# Crystals of space group P-43m that contain antimony: lattice parameter a and density

Below are the lattice parameter a and density of 8 crystals of space group P-43m that contain antimony. They were calculated, not measured. The method was CHGNet 0.3.0, and the program was the chgnet package. The mean atomic mass was taken from the formula. The calculations do not affect it.

| crystal | mean atomic mass (u) | a (Å) | density (g/cm³) |
|---|---|---|---|
| Ga4SbAs3 | 78.2 | 5.874 | 5.12 |
| Ga4Sb3P | 84.4 | 6.002 | 5.18 |
| Ga4Sb3As | 89.9 | 6.093 | 5.28 |
| GaIn3Sb4 | 112.7 | 6.538 | 5.36 |
| In4SbAs3 | 100.7 | 6.293 | 5.37 |
| In4Sb3As | 112.4 | 6.518 | 5.39 |
| AlB3Sb4 | 68.3 | 5.515 | 5.41 |
| Ga4SbN3 | 55.3 | 5.030 | 5.77 |

Sorted by lattice parameter a, the table starts with Ga4SbN3 at 5.030 Å. It ends with GaIn3Sb4 at 6.538 Å. Ranking the crystals by mean atomic mass gives exactly their ranking by lattice parameter a. Taken together, the 3 crystals that contain indium average 6.450 Å in lattice parameter a. The remaining crystals average 5.703 Å.